### Longitudinal speed of sound, formation energy and mean nearest-neighbour distance of crystals of three elements

What follows is a table of 12 crystals of three elements together with their longitudinal speed of sound, formation energy and mean nearest-neighbour distance, each value calculated with GAM in VASP.

| crystal | longitudinal speed of sound (km/s) | formation energy (eV/atom) | mean nearest-neighbour distance (Å) |
|---|---|---|---|
| SrCa2S3 (P-3m1) | 5.9 | -1.820 | 2.9132 |
| NiPt2Sn (P4/mmm) | 4.3 | -0.481 | 2.8005 |
| SrCa2Te3 (P-3m1) | 3.7 | -1.278 | 3.2878 |
| Mg6Se5S (C2/m) | 5.2 | -0.728 | 2.7042 |
| SrB2C2 (I4/mcm) | 8.3 | -0.016 | 1.8204 |
| AgPN2 (I-42d) | 6.9 | 0.050 | 1.8558 |
| SrRhAs (P6_3/mmc) | 3.9 | -0.471 | 2.7645 |
| IrGeP (Pmn2_1) | 5.4 | -0.280 | 2.3407 |
| Mg4Se3S (P-43m) | 4.9 | -0.871 | 2.5356 |
| Al2CoNi (Heusler) | 6.8 | -0.555 | 2.4892 |
| TaAl3Ni2 (P4/mmm) | 6.1 | -0.530 | 2.5522 |
| Be3CuS4 (P-43m) | 6.4 | -0.303 | 2.1591 |

Looking at the longitudinal speed of sound column, SrB2C2 stands at the top with 8.3 km/s, whereas SrCa2Te3, at 3.7 km/s, has the lowest longitudinal speed of sound of the table. For most pairs of crystals in the table, the one whose mean nearest-neighbour distance is larger has the lower longitudinal speed of sound. A counterexample appears with SrCa2S3 and Mg4Se3S: with 2.9132 Å against 2.5356 Å, SrCa2S3 has the larger mean nearest-neighbour distance, and still its longitudinal speed of sound is higher, at 5.9 km/s compared with 4.9 km/s. For Mg4Se3S and Al2CoNi, the mean nearest-neighbour distance is almost equal, at 2.5356 Å and 2.4892 Å, whereas the longitudinal speed of sound is clearly different, at 4.9 km/s and 6.8 km/s.